Calculated formation energy, mean nearest-neighbour distance and density across crystals that contain carbon

Using PW91 in VASP, we calculated the formation energy, mean nearest-neighbour distance and density of 13 crystals that contain carbon, and the results are listed below.

```json
[
  {"crystal": "HfMoCN", "structure": "P3m1", "formation energy (eV/atom)": -0.65, "mean nearest-neighbour distance (Å)": 2.219, "density (g/cm³)": 11.1},
  {"crystal": "ScAgC2", "structure": "P4/nmm", "formation energy (eV/atom)": 0.13, "mean nearest-neighbour distance (Å)": 1.809, "density (g/cm³)": 5.6},
  {"crystal": "HfMoCO", "structure": "P3m1", "formation energy (eV/atom)": -1.03, "mean nearest-neighbour distance (Å)": 2.233, "density (g/cm³)": 10.9},
  {"crystal": "SiC", "structure": "NiAs type", "formation energy (eV/atom)": 0.54, "mean nearest-neighbour distance (Å)": 2.042, "density (g/cm³)": 3.9},
  {"crystal": "TiWC", "structure": "I-4m2", "formation energy (eV/atom)": -0.41, "mean nearest-neighbour distance (Å)": 2.059, "density (g/cm³)": 10.3},
  {"crystal": "WMoSi2C4", "structure": "P3m1", "formation energy (eV/atom)": 0.24, "mean nearest-neighbour distance (Å)": 1.940, "density (g/cm³)": 6.8},
  {"crystal": "TiMoC2", "structure": "P3m1", "formation energy (eV/atom)": -0.22, "mean nearest-neighbour distance (Å)": 2.182, "density (g/cm³)": 6.5},
  {"crystal": "SiSn2C", "structure": "P-4m2", "formation energy (eV/atom)": 0.66, "mean nearest-neighbour distance (Å)": 2.371, "density (g/cm³)": 5.2},
  {"crystal": "SiC", "structure": "rock salt", "formation energy (eV/atom)": 0.49, "mean nearest-neighbour distance (Å)": 2.030, "density (g/cm³)": 4.0},
  {"crystal": "Y2Re4SiGeC2", "structure": "Amm2", "formation energy (eV/atom)": -0.40, "mean nearest-neighbour distance (Å)": 2.220, "density (g/cm³)": 10.8},
  {"crystal": "TaNbCN", "structure": "P-6", "formation energy (eV/atom)": -0.70, "mean nearest-neighbour distance (Å)": 2.116, "density (g/cm³)": 10.3},
  {"crystal": "ScHgC2", "structure": "P4/nmm", "formation energy (eV/atom)": 0.27, "mean nearest-neighbour distance (Å)": 1.842, "density (g/cm³)": 6.7},
  {"crystal": "MoSiC2", "structure": "P6_3mc", "formation energy (eV/atom)": 0.23, "mean nearest-neighbour distance (Å)": 1.938, "density (g/cm³)": 5.2}
]
```

In most cases, the crystals with a higher density show a lower formation energy. Counterexample: WMoSi2C4, density 6.8 g/cm³, formation energy 0.24 eV/atom, against ScAgC2, density 5.6 g/cm³, formation energy 0.13 eV/atom. The density is higher for WMoSi2C4, the formation energy higher. The same happens with ScHgC2 and MoSiC2: ScHgC2 has a higher density than MoSiC2 (6.7 g/cm³ vs. 5.2 g/cm³) but a higher formation energy (0.27 eV/atom vs. 0.23 eV/atom). Volumes from PW91 tend to be a little larger than measured ones, which makes the densities slightly low. Whether every one of these crystals can be synthesised is not something these calculations answer, and a few are purely hypothetical.